Calculations with LDA in VASP gave the volume per atom and effective hole mass of 12 crystals that contain gallium. The table shows the results. The column for mean atomic mass does not come from the calculations. It is taken from the formula.

| crystal | structure | volume per atom (Å³) | mean atomic mass (u) | hole mass (mₑ) |
|---|---|---|---|---|
| GaIn2P3 | Cm | 22.995 | 65 | 0.149 |
| Sc2AlGaO6 | R3 | 10.063 | 28 | 1.792 |
| Lu6AlGaO12 | R-3 | 12.187 | 67 | 1.913 |
| Ga7AsP6 | R3m | 19.963 | 53 | 0.228 |
| GaAl3As4 | R3m | 22.404 | 56 | 0.184 |
| Ga3InSe3S | P3m1 | 23.878 | 74 | 0.210 |
| Al2Ga2InAs5 | Imm2 | 23.260 | 68 | 0.129 |
| Ga4InP5 | R3m | 20.642 | 55 | 0.251 |
| Ga2Cu2Se3S | C2 | 20.076 | 67 | 0.158 |
| Al2Ga3InN6 | Cm | 11.418 | 38 | 0.634 |
| GaIn2P3 | Imm2 | 22.968 | 65 | 0.150 |
| Ga2AsP | Pm | 20.810 | 61 | 0.149 |

There is an inverse trend between the volume per atom and the effective hole mass. Crystals with a larger volume per atom mostly show a smaller effective hole mass. Ga3InSe3S and Ga2AsP go against this trend. Ga3InSe3S has the larger volume per atom of the two, 23.878 Å³ against 20.810 Å³. Yet its effective hole mass is larger: 0.210 mₑ against 0.149 mₑ. The mean effective hole mass is 0.930 mₑ for the 5 crystals that contain aluminium. It is 0.185 mₑ for the remaining ones. Of all crystals here, Lu6AlGaO12 has the largest effective hole mass, with 1.913 mₑ. At the other end is Al2Ga2InAs5, with 0.129 mₑ. Measured volumes are usually slightly larger than those from LDA. Densities from LDA are thus slightly too high.